Calculated band gap, effective hole mass, volume per atom and effective electron mass of crystals that contain antimony

The following table presents calculated values of the band gap, effective hole mass, volume per atom and effective electron mass for 13 crystals that contain antimony. The calculations were performed in VASP with PBEsol.

```
crystal        structure  band gap (eV)  hole mass (mₑ)  volume per atom (Å³)  electron mass (mₑ)
ScSbO3               R3m            3.3           1.667                  14.5                0.59
Na2SbPN4             I-4            2.3           1.633                  13.0                0.40
Na3SbO4            P-43n            2.3           3.158                  15.1                0.40
Sn2Sb2O7           Fd-3m            2.0           2.537                  13.2                0.38
ScSbO4              Cmmm            1.5           1.634                  11.9                0.33
GaCdSbS4             I-4            0.8           0.805                  24.5                0.50
Al3Sb2As              Cm            0.7           0.189                  27.1                0.10
Al4BiSb3              Cm            0.7           0.154                  29.9                0.15
Pb2SbPO6            Pmm2            0.7           1.448                  14.6                0.36
BaCaMg4Sb4          P2/m            0.7           0.229                  29.8                0.29
Al4In4SbAs3P4         Cm            0.5           0.182                  24.8                0.08
Nb4Fe4Sb3As        P-43m            0.5           1.144                  16.5                0.28
Al3In2SbAs4          R3m            0.3           0.125                  26.2                0.04
```

In most cases, a larger band gap is accompanied by a larger effective electron mass. Sn2Sb2O7 departs from this tendency: its band gap is larger than that of GaCdSbS4 (2.0 eV against 0.8 eV), yet its effective electron mass is smaller (0.38 mₑ against 0.50 mₑ). Among these crystals, the effective electron mass is largest for ScSbO3 (0.59 mₑ) and smallest for Al3In2SbAs4 (0.04 mₑ).

Band gaps calculated with PBEsol are usually smaller than measured values. It should be borne in mind that these calculations cannot show whether every crystal considered here can be made. Some are known only as hypothetical structures.